Below are the density and longitudinal speed of sound of 12 crystals of three elements, obtained from PET-OMat-S calculations in UPET 0.3.1. The column of mean atomic mass is fixed by the composition and does not depend on the calculations.

```
crystal	structure	mean atomic mass (u)	density (g/cm³)	longitudinal speed of sound (km/s)
ScAl2N3	I-4m2	23	3.274	9.098
Al4AsP3	Cm	34	2.662	7.180
Al6CoNi2	P-31m	38	4.539	6.180
AlFe3C	Pm-3m	41	6.583	7.707
Zr7HfC8	C2/m	57	7.296	7.670
Co4SiGe7	C2	64	7.431	5.306
TaCrN2	Pmm2	65	11.303	6.829
MgZn3Se4	P3m1	67	4.554	4.283
Ba2PbP2	Cmc2_1	109	5.458	3.007
Ta6CN2	P-31c	125	15.252	5.441
Ta8Ni3Pt	Ibam	152	15.563	4.522
InAu2Pd	Pmmm	154	14.203	3.329
```

Ordered by mean atomic mass, the crystals fall roughly into the reverse order of longitudinal speed of sound. One departure from this trend concerns AlFe3C and Al4AsP3. Although the mean atomic mass of AlFe3C is higher (41 u versus 34 u), its longitudinal speed of sound is higher (7.707 km/s versus 7.180 km/s). ScAl2N3 has the highest longitudinal speed of sound in the table, at 9.098 km/s, and Ba2PbP2 the lowest, at 3.007 km/s.